The values below were calculated, not measured. They cover density of states near the Fermi level, formation energy and net spin moment per atom for 14 crystals that contain iron and were obtained with PBEsol in GPAW. The mean atomic mass came from the formula, not from the calculations.

\begin{tabular}{lrrrr}
\hline
crystal & mean atomic mass (u) & DOS within 0.2 eV of the Fermi level (states/eV per atom) & formation energy (eV/atom) & net moment per atom (μB) \\
\hline
MnFeCo6 (P4/mmm) & 58.05 & 1.59 & 0.0549 & 1.2 \\
Fe2Co3Pd3 (Fmmm) & 75.97 & 0.83 & 0.0277 & 1.5 \\
FePd2Pt (Heusler) & 115.94 & 0.82 & 0.0322 & 1.0 \\
Fe5Pt (P-3m1) & 79.05 & 1.18 & 0.1151 & 2.2 \\
Fe2Co3 (C2/m) & 57.70 & 1.06 & 0.0486 & 1.9 \\
MnFePb2O6 (P4/mmm) & 62.12 & 0.39 & -1.2734 & 0.6 \\
ZrGa2Fe2 (I4/mmm) & 68.47 & 0.59 & -0.2791 & 0.8 \\
Nb2FeRu (P4/mmm) & 85.68 & 0.84 & -0.1501 & 0.4 \\
Fe2NiPd (P3m1) & 69.20 & 0.96 & 0.0887 & 1.6 \\
Fe3Ni4Pt (P4/mmm) & 74.67 & 0.74 & -0.0891 & 1.4 \\
AlFe3Co2 (P4/mmm) & 52.06 & 0.77 & -0.1016 & 1.6 \\
LaFe2RuO6 (R3) & 44.77 & 0.51 & -1.6584 & 0.1 \\
FeCo (P4/nmm) & 57.39 & 0.80 & 0.0528 & 2.0 \\
TiFeCoNi (Pmm2) & 55.33 & 0.93 & -0.1988 & 0.8 \\
\hline
\end{tabular}

On the whole, a larger net spin moment per atom went with a higher formation energy in this table. Against this tendency, AlFe3Co2 had a larger net spin moment per atom than MnFeCo6 (1.6 μB and 1.2 μB) but a lower formation energy (-0.1016 eV/atom and 0.0549 eV/atom). Another exception was found for ZrGa2Fe2 and Nb2FeRu. The net spin moment per atom of ZrGa2Fe2 was larger (0.8 μB against 0.4 μB for Nb2FeRu), but its formation energy of -0.2791 eV/atom was lower than the -0.1501 eV/atom of Nb2FeRu. The net spin moment per atom ranged from 0.1 μB for LaFe2RuO6 to 2.2 μB for Fe5Pt.